Formation energy and effective electron mass of crystals that contain oxygen

Listed: 9 crystals that contain oxygen, with their formation energy and effective electron mass from PBE calculations in VASP 6.6.1.

```
crystal       structure  formation energy (eV/atom)  electron mass (mₑ)
CaLaScO4           I4mm                       -3.26                 0.8
Mg2HfTiO6          P4mm                       -2.83                 0.5
Y4NbBi2SbO14       C2/m                       -2.59                 0.7
ScInGe2O7            C2                       -2.08                 0.4
CsRbNa4B2O6        Pmm2                       -1.96                 0.4
Nb2Pb4O9          P-3m1                       -1.84                 0.7
Li2ZnGe2O6           P2                       -1.75                 0.4
In2O3              Pbca                       -1.55                 0.1
Li16Nb2N8O          R-3                       -0.93                 1.0
```

Sorting by effective electron mass gives no clear order in the formation energy. Li16Nb2N8O has the highest formation energy in the table, -0.93 eV/atom, and CaLaScO4 the lowest, -3.26 eV/atom.